### Calculated change in volume per atom, substitution energy and distance to the site's neighbours for point defects in crystals that contain cadmium

I ran r2SCAN calculations in VASP 6.6.1 for 16 point defects in crystals that contain cadmium, and the table gives the resulting change in volume per atom, substitution energy and distance to the site's neighbours.

| crystal | crystal structure | defect | change in volume (%) | substitution energy (eV) | mean distance to neighbours (Å) |
|---|---|---|---|---|---|
| Cd3Hg3Se4S2 | P3m1 | P-doped, cell of 36 atoms | -0.9 | 1.532 | 2.477 |
| Zn5CdS6 | P3m1 | P-doped, cell of 36 atoms | -0.1 | 2.491 | 2.355 |
| ZnCd3Se4 | P-43m | V-doped, cell of 32 atoms | 0.8 | 0.891 | 2.516 |
| ZnCd5Se3S3 | P3m1 | Cl-doped, cell of 36 atoms | 1.7 | 0.695 | 2.781 |
| Cd3HgSe2S2 | Pmm2 | P-doped, cell of 32 atoms | -0.2 | 1.943 | 2.485 |
| Cd2HgTe2S | P3m1 | Br-doped, cell of 24 atoms | 1.1 | -0.002 | 2.998 |
| Cd4TeSeS2 | Pmm2 | Cl-doped, cell of 32 atoms | 1.2 | 0.489 | 2.802 |
| CdSnSe2 | P4/mmm | Sb-doped, cell of 32 atoms | 1.3 | 1.514 | 2.938 |
| Al2CdS4 | I-4 | Zn-doped, cell of 35 atoms | 0.4 | 2.862 | 2.324 |
| Al2CdSnO6 | P-3m1 | In-doped, cell of 40 atoms | -3.9 | -2.303 | 2.164 |
| Zn2Cd3HgS6 | Cm | Mg-doped, cell of 36 atoms | -0.7 | -1.772 | 2.432 |
| Cd3TeSeS | P3m1 | Cl-doped, cell of 36 atoms | 2.0 | 0.585 | 2.858 |
| Li4Mg3Cd | R-3m | Zn-doped, cell of 32 atoms | -2.2 | -0.079 | 2.804 |
| CdSe | wurtzite | Hg-doped, cell of 36 atoms | 0.1 | 1.065 | 2.680 |
| CdHgS2 | R3m | Zn-doped, cell of 28 atoms | -2.1 | -1.510 | 2.354 |
| Na2CdPb | F-43m | Sn-doped, cell of 32 atoms | 1.6 | 0.539 | 3.277 |

- In terms of distance to the site's neighbours, Sn-doped Na2CdPb was at the top with 3.277 Å and In-doped Al2CdSnO6 at the bottom with 2.164 Å.
- Crystals with a larger distance to the site's neighbours mostly had a larger change in volume per atom as well.
- One exception was Zn-doped Li4Mg3Cd: its distance to the site's neighbours was larger than that of Zn-doped Al2CdS4 (2.804 Å against 2.324 Å), yet its change in volume per atom was smaller (-2.2 % against 0.4 %).
- I split the table into the 3 crystals that contain tellurium and the remainder. The mean distance to the site's neighbours was 2.886 Å for the first group and 2.584 Å for the second.
- Cl-doped ZnCd5Se3S3 and Zn-doped Li4Mg3Cd had nearly the same distance to the site's neighbours (2.781 Å and 2.804 Å) but clearly different change in volume per atom: 1.7 % against -2.2 %.

The defects were neutral, and their energies were for atoms exchanged with the pure elements.